### Band gaps of crystals that contain molybdenum

Listed: band gaps of 8 crystals that contain molybdenum, computed with PBEsol in FLEUR MaX-R8.1. The geometries used here come from an earlier relaxation with rev-vdW-DF2. The mean atomic mass column is fixed by composition and is not a result of the calculations.

| crystal | structure | mean atomic mass (u) | band gap (eV) |
|---|---|---|---|
| ReMoS4 | P-6m2 | 68 | 0.00 |
| MoSn2Se4S2 | P-3m1 | 79 | 0.00 |
| TiMoSnSe6 | Cm | 82 | 0.00 |
| WMoP2Br2 | P-6m2 | 84 | 0.00 |
| Mo2TeSe3 | P3m1 | 93 | 0.66 |
| MoTeSe | P-6m2 | 101 | 0.54 |
| WMoTeSe3 | P3m1 | 107 | 0.73 |
| WMoTe2SeS | P3m1 | 108 | 0.51 |

The mean band gap is 0.61 eV for the 4 crystals that contain tellurium and 0.00 eV for all others. Where the band gap is larger, the mean atomic mass is usually higher as well. The trend is not followed by Mo2TeSe3 and WMoTe2SeS. The band gap of Mo2TeSe3 is larger (0.66 eV, against 0.51 eV for WMoTe2SeS), while the mean atomic mass of Mo2TeSe3, at 93 u, is lower than the 108 u of WMoTe2SeS.

Band gaps from PBEsol are usually underestimated relative to measurement.